## Computed band gap and surface energy for films with (100) faces

We calculated the band gap and surface energy of 13 films with (100) faces with r2SCAN, using GPAW 26.7.0, and collected the results in the table.

```
crystal          crystal structure    film  band gap (eV)  surface energy (J/m²)
RhW(100)                      Pmma   6.6 Å           0.00                    2.7
HfNiGe2(100)                Pmn2_1   7.8 Å           0.00                    1.4
NiRuSiGe(100)                 P2_1  14.0 Å           0.00                    1.6
SrScSi4(100)                 I-4m2   8.4 Å           0.00                    0.7
HfVSi(100)                  P4/nmm   3.6 Å           0.00                    2.7
TiTaSi2Ge2(100)                 C2   8.5 Å           0.00                    1.7
HfSi(100)                     Pnma   3.4 Å           0.00                    2.5
In3SbAsP(100)                 Imm2   8.7 Å           0.90                    0.5
ZrS2(100)                   Pca2_1  12.8 Å           1.48                    1.0
BSbO4(100)                     I-4  12.0 Å           3.01                    1.3
Na2TeO3(100)                  Pma2   5.3 Å           3.15                    0.4
HfO2(100)                 P4_2/nmc   7.1 Å           4.25                    1.3
K5Br2Cl3(100)                 C2/m  13.3 Å           4.46                    0.4
```

Compare the surface energy and band gap columns: a higher surface energy tends to go with a smaller band gap. Not every pair follows this. For HfO2(100) and In3SbAsP(100) the surface energy is 1.3 J/m² and 0.5 J/m², and the band gap is 4.25 eV and 0.90 eV, so HfO2(100) has the higher surface energy but the larger band gap. The same happens with BSbO4(100) and SrScSi4(100): the surface energy of BSbO4(100) is higher (1.3 J/m² against 0.7 J/m²), but its band gap of 3.01 eV is larger than the 0.00 eV of SrScSi4(100). Averaged over the 4 crystals that contain hafnium, the surface energy is 2.0 J/m². The remaining crystals average 1.1 J/m².